**Films that contain silicon: surface energy and work function**

For 11 films that contain silicon I calculated the surface energy and work function with PBE, running the calculations in SIESTA 5.4.2. The table lists the results.

```json
[
  {"crystal": "CaSi(001)", "crystal structure": "Cmcm", "film": "7.7 Å", "surface energy (J/m²)": 0.87, "work function (eV)": 3.08},
  {"crystal": "Ir2SiGe(100)", "crystal structure": "P2_1", "film": "4.8 Å", "surface energy (J/m²)": 1.12, "work function (eV)": 4.64},
  {"crystal": "CoIrSiGe(100)", "crystal structure": "P2_1", "film": "9.4 Å", "surface energy (J/m²)": 1.30, "work function (eV)": 4.42},
  {"crystal": "CoAuSi2(010)", "crystal structure": "Pmc2_1", "film": "6.0 Å", "surface energy (J/m²)": 1.48, "work function (eV)": 4.13},
  {"crystal": "TiVSi4(110)", "crystal structure": "F222", "film": "4.1 Å", "surface energy (J/m²)": 1.92, "work function (eV)": 3.72},
  {"crystal": "ScNi2Si2(100)", "crystal structure": "I4/mmm", "film": "5.7 Å", "surface energy (J/m²)": 2.06, "work function (eV)": 4.13},
  {"crystal": "WSi2(11-20)", "crystal structure": "P6_422", "film": "10.0 Å", "surface energy (J/m²)": 2.06, "work function (eV)": 4.43},
  {"crystal": "W2Si3Ge(010)", "crystal structure": "Amm2", "film": "9.2 Å", "surface energy (J/m²)": 2.12, "work function (eV)": 4.27},
  {"crystal": "HfNi2Si2(100)", "crystal structure": "I4/mmm", "film": "5.6 Å", "surface energy (J/m²)": 2.35, "work function (eV)": 4.41},
  {"crystal": "HfTiSi2(010)", "crystal structure": "Pmc2_1", "film": "10.3 Å", "surface energy (J/m²)": 2.44, "work function (eV)": 3.65},
  {"crystal": "Ta2NbSi6(001)", "crystal structure": "C222", "film": "19.8 Å", "surface energy (J/m²)": 2.47, "work function (eV)": 4.05}
]
```

Of all the crystals here, Ta2NbSi6(001) has the highest surface energy (2.47 J/m²) and CaSi(001) the lowest surface energy (0.87 J/m²). The surface energy and the work function do not follow each other in any clear way here.